Net spin moment per atom, work function and energy above the bulk of single layers

The net spin moment per atom, work function and energy above the bulk of 7 single layers follow. They were calculated with VASP 6.6.1, using rev-vdW-DF2.

```
crystal    net moment per atom (μB)  work function (eV)  energy above the bulk (J/m²)
MnFeCl4                        1.50                5.77                          0.22
VCl3                           0.50                5.97                          0.23
FeCl2                          1.33                5.69                          0.24
TiFeCl6                        0.50                5.97                          0.24
MnCrP2S6                       0.70                4.66                          0.32
VS2                            0.29                6.12                          0.41
CoMoSe2S2                      0.15                5.12                          0.44
```

- Of all entries, CoMoSe2S2 has the highest energy above the bulk: 0.44 J/m². At the other end is MnFeCl4, with 0.22 J/m².
- There is a negative tendency. Where the net spin moment per atom is larger, the energy above the bulk is mostly lower.
- Not every pair fits. For FeCl2 the net spin moment per atom is 1.33 μB and the energy above the bulk is 0.24 J/m². For VCl3 they are 0.50 μB and 0.23 J/m². The energy above the bulk of FeCl2 is higher, although its net spin moment per atom is larger.
- Split the table. The 3 crystals that contain sulfur average 0.39 J/m² in energy above the bulk. The others average 0.23 J/m².